The table we put together listed the change in volume per atom, substitution energy and distance to the site's neighbours of 7 hafnium-doped crystals that contain nickel, all calculated with PET-OMat-S in UPET.

```
crystal     crystal structure                      defect  change in volume (%)  substitution energy (eV)  mean distance to neighbours (Å)
Ni                        fcc  Hf-doped, cell of 27 atoms                 2.938                     -1.30                             2.55
TaNi3                    Pmmn  Hf-doped, cell of 32 atoms                 0.597                     -0.45                             2.64
ZrNi5                   F-43m  Hf-doped, cell of 24 atoms                -0.341                     -0.14                             2.79
ScNi2             cubic Laves  Hf-doped, cell of 24 atoms                 0.070                      0.05                             2.88
Ti6Ni16Ge7              Fm-3m  Hf-doped, cell of 29 atoms                 0.929                     -0.44                             2.97
YNi5                   P6/mmm  Hf-doped, cell of 36 atoms                -1.088                      0.21                             2.97
ZrCoNiSi2               I-4m2  Hf-doped, cell of 25 atoms                -0.311                      0.28                             2.98
```

Looking down the distance to the site's neighbours column, Hf-doped ZrCoNiSi2 came out on top with 2.98 Å, while Hf-doped Ni was at the other end with 2.55 Å. There was a rough trend: a higher substitution energy tended to come with a larger distance to the site's neighbours. An exception we marked was Hf-doped ScNi2. Its substitution energy of 0.05 eV was higher than the -0.44 eV of Hf-doped Ti6Ni16Ge7, but its distance to the site's neighbours of 2.88 Å came out smaller than the 2.97 Å of Hf-doped Ti6Ni16Ge7. All defects were taken as neutral, with energies referred to atoms exchanged with the pure elements.